Values of surface energy and mean nearest-neighbour distance for 11 films that contain lithium are given below. They were computed with SevenNet using SevenNet-l3i5.

| crystal | crystal structure | film | surface energy (J/m²) | mean nearest-neighbour distance (Å) |
|---|---|---|---|---|
| Li4CuAgSb2(11-20) | R3m | 11.5 Å | 0.381 | 2.68 |
| LiZn(110) | CsCl type | 10.7 Å | 0.431 | 2.64 |
| LiCl(110) | rock salt | 7.2 Å | 0.276 | 2.38 |
| LiBeCuIr(110) | F-43m | 9.8 Å | 1.305 | 2.36 |
| Li2Ga2Se3S(010) | Cm | 7.9 Å | 0.166 | 2.36 |
| LiCu2P2(100) | I4/mmm | 3.9 Å | 0.597 | 2.28 |
| LiNbO3(11-20) | R3c | 7.8 Å | 0.960 | 1.90 |
| LiTaO3(11-20) | R3c | 5.1 Å | 0.919 | 1.88 |
| LiCoO2(11-20) | R-3m | 4.2 Å | 1.185 | 1.86 |
| LiGaO2(001) | P4_12_12 | 6.4 Å | 1.276 | 1.84 |
| LiGeBO4(100) | I-4 | 9.1 Å | 1.387 | 1.58 |

Surface energy and mean nearest-neighbour distance tend to move in opposite directions across the table. LiBeCuIr(110) departs from the tendency relative to LiTaO3(11-20): surface energy 1.305 J/m² against 0.919 J/m², mean nearest-neighbour distance 2.36 Å against 1.88 Å. Its mean nearest-neighbour distance is thus larger although its surface energy is higher. Among the crystals listed, surface energy is highest for LiGeBO4(100) and lowest for Li2Ga2Se3S(010), with 1.387 J/m² and 0.166 J/m² respectively. Mean surface energy: 1.145 J/m² for the 5 crystals that contain oxygen, 0.526 J/m² for the rest.